**Values of mean nearest-neighbour distance and formation energy for crystals of space group P-3m1**

Calculations with SevenNet-l3i5, performed in SevenNet 0.13.0, provide the mean nearest-neighbour distance and formation energy of the 13 crystals of space group P-3m1 shown below.

| crystal | mean nearest-neighbour distance (Å) | formation energy (eV/atom) |
|---|---|---|
| TiMoN2 | 2.1542 | -0.97 |
| CoPt2Si6 | 2.3569 | -0.47 |
| CuAu2Sn3 | 2.7537 | -0.14 |
| HfMoP2 | 2.5330 | -0.90 |
| IrMo | 2.7222 | 0.11 |
| Al3RhRu2 | 2.5864 | -0.85 |
| Cu3Bi2PS6 | 2.5442 | -0.03 |
| AlCo2 | 2.4483 | -0.36 |
| CuAu2Ge3 | 2.6115 | 0.04 |
| Lu2O3 | 2.2181 | -3.61 |
| Ti3Ta3Al2C4 | 2.2698 | -0.77 |
| Fe2Pt | 2.4480 | 0.13 |
| Sr4Nb2O9 | 2.1498 | -2.80 |

In most cases, a crystal with a higher formation energy than another also has the larger mean nearest-neighbour distance of the two. The tendency does not hold for Fe2Pt and CuAu2Sn3: Fe2Pt has the higher formation energy of the two, 0.13 eV/atom against -0.14 eV/atom, but its mean nearest-neighbour distance, 2.4480 Å, is smaller than that of CuAu2Sn3, 2.7537 Å.

Taken as a group, the 3 crystals that contain copper average -0.04 eV/atom in formation energy. The others average -1.05 eV/atom. The highest formation energy belongs to Fe2Pt (0.13 eV/atom), the lowest to Lu2O3 (-3.61 eV/atom).